**Computed band gaps for crystals of space group Im-3m**

Using VASP with LDA, we computed the band gaps of 7 crystals of space group Im-3m, and the table reports the results. Relaxation of the crystal structures had been carried out earlier, with PBE. The column for the mean atomic mass is derived from the formula rather than from the calculations.

```
crystal      mean atomic mass (u)  band gap (eV)
La3YAl4O12                   40.3          3.205
LaY3Al4O12                   35.3          2.889
Sr4Zr3TiO12                  43.2          2.585
Sr4ZrTi3O12                  38.9          1.944
Fe5Ni3                       56.9          0.000
Mn3Fe5                       55.5          0.000
Fe4Co3Ni                     57.4          0.000
```

- The 4 crystals that contain oxygen have a mean band gap of 2.656 eV, the others one of 0.000 eV.
- In general, the band gap is smaller where the mean atomic mass is higher, with some exceptions.
- Compared with LaY3Al4O12, La3YAl4O12 has a higher mean atomic mass (40.3 u versus 35.3 u) but a band gap that is larger (3.205 eV versus 2.889 eV), contrary to the general tendency.